Listed below are 15 crystals that contain sulfur together with their effective electron masses. The values come from LAK calculations performed in VASP 6.6.1. Before these calculations, all structures were relaxed with PBE+D3(BJ). The mean atomic mass is not a calculated result but follows directly from the chemical formula.

| crystal | electron mass (mₑ) | mean atomic mass (u) |
|---|---|---|
| Mo2TeSe2S (R3m) | 0.69 | 84.92 |
| PtSnSe2S2 (P-3m1) | 0.36 | 89.31 |
| Hf3PtSe5S3 (P3m1) | 0.57 | 101.80 |
| GeSeS (P3m1) | 0.35 | 61.22 |
| In2SeS (P6_3mc) | 0.17 | 85.17 |
| Sc2SeS2 (P-3m1) | 1.30 | 46.60 |
| WSeS (R3m) | 0.52 | 98.29 |
| HfS2 (CdI2 type) | 0.62 | 80.87 |
| SnSeS (P3m1) | 0.35 | 76.58 |
| Bi2S2BrCl (Pmn2_1) | 0.48 | 99.57 |
| PtSnSe2S2 (Pm) | 0.70 | 89.31 |
| Bi4S4Br3Cl (Pm) | 0.47 | 103.28 |
| Bi4S4BrCl3 (Pm) | 0.60 | 95.87 |
| In4TeSeS2 (P3m1) | 0.14 | 91.25 |
| In2SeS (C2/m) | 0.27 | 85.17 |

The largest effective electron mass in the table belongs to Sc2SeS2 (1.30 mₑ), and the smallest to In4TeSeS2 (0.14 mₑ). Comparing the effective electron mass with the mean atomic mass across the table reveals no consistent pattern. A mean effective electron mass of 0.19 mₑ is found for the 3 crystals that contain indium, against 0.58 mₑ for all other entries.